# The maximum atomic spin moments of crystals that contain boron compared

For this exercise we take 13 crystals that contain boron and tabulate their maximum atomic spin moments, values that were calculated with LDA using FLEUR. We start from structures that had already been relaxed with PBE. Only the mean atomic mass does not stem from the calculations, since the formula already determines it.

<table>
<tr><th>crystal</th><th>max. spin moment of an atom (μB)</th><th>mean atomic mass (u)</th></tr>
<tr><td>Mn2AlB2 (Cmmm)</td><td>0.101</td><td>31.7</td></tr>
<tr><td>FeCoB2 (P2_1/m)</td><td>0.907</td><td>34.1</td></tr>
<tr><td>Co2B (I4/mcm)</td><td>0.897</td><td>42.9</td></tr>
<tr><td>CeB6 (Pm-3m)</td><td>0.578</td><td>29.3</td></tr>
<tr><td>FeBC (P-6m2)</td><td>2.553</td><td>26.2</td></tr>
<tr><td>CrMoB4 (P6/mmm)</td><td>1.258</td><td>31.9</td></tr>
<tr><td>Ta2Co21B6 (Fm-3m)</td><td>1.469</td><td>57.4</td></tr>
<tr><td>Mn6AlBSb (P-6)</td><td>2.189</td><td>54.4</td></tr>
<tr><td>VGe2B (R3m)</td><td>1.886</td><td>51.8</td></tr>
<tr><td>Zr2Co21B6 (Fm-3m)</td><td>1.517</td><td>51.2</td></tr>
<tr><td>FeB (Pnma)</td><td>1.145</td><td>33.3</td></tr>
<tr><td>MnB2 (P6/mmm)</td><td>1.708</td><td>25.5</td></tr>
<tr><td>FeCo2NiB4 (Pm)</td><td>0.143</td><td>34.5</td></tr>
</table>

If we compare the mean atomic mass with the maximum atomic spin moment, no clear pattern emerges from these crystals. Of all the crystals in the table, FeBC has the largest maximum atomic spin moment, 2.553 μB, and Mn2AlB2 the smallest, 0.101 μB.